## Elastic constant C44, mean nearest-neighbour distance, Poisson's ratio and elastic constant C13 of crystals that contain aluminium, calculated values

The table lists 10 crystals that contain aluminium. For each, the elastic constant C44, mean nearest-neighbour distance, Poisson's ratio and elastic constant C13 come from PET-OMat-S calculations run in UPET.

| crystal | C44 (GPa) | mean nearest-neighbour distance (Å) | Poisson's ratio | C13 (GPa) |
|---|---|---|---|---|
| InAlSb2 (P3m1) | 18.48 | 2.7453 | 0.28 | 22.06 |
| MnAl2 (P4/mmm) | 65.21 | 2.5066 | 0.21 | 35.59 |
| Al3As2N (I-4m2) | 69.19 | 2.2309 | 0.25 | 65.95 |
| Al4CuRh (P4/mmm) | 43.19 | 2.5407 | 0.32 | 89.74 |
| AlCo2Cu2 (I4/mmm) | 127.11 | 2.4540 | 0.35 | 151.89 |
| AlGa3InP5 (R3m) | 38.79 | 2.3955 | 0.25 | 35.70 |
| AlGaBiSb (P3m1) | 20.26 | 2.7281 | 0.26 | 19.00 |
| NbCrAlC (P6_3mc) | 123.28 | 2.2154 | 0.22 | 101.06 |
| Al6CuIr (P-6m2) | 27.09 | 2.5178 | 0.43 | 59.18 |
| Ti3AlRu2 (P4/mmm) | 82.20 | 2.6670 | 0.31 | 129.76 |

There is a tendency for the elastic constant C13 to be higher in crystals whose elastic constant C44 is higher. An exception is MnAl2: its elastic constant C44 is higher than that of Al6CuIr (65.21 GPa against 27.09 GPa), yet its elastic constant C13 is lower (35.59 GPa against 59.18 GPa).

The 3 crystals that contain copper have a mean elastic constant C13 of 100.27 GPa. For the others the mean is 58.45 GPa. AlCo2Cu2 has the highest elastic constant C13 in the table (151.89 GPa). The lowest elastic constant C13 belongs to AlGaBiSb (19.00 GPa). The calculations do not establish that all of these crystals can be made. A few of them exist only on paper.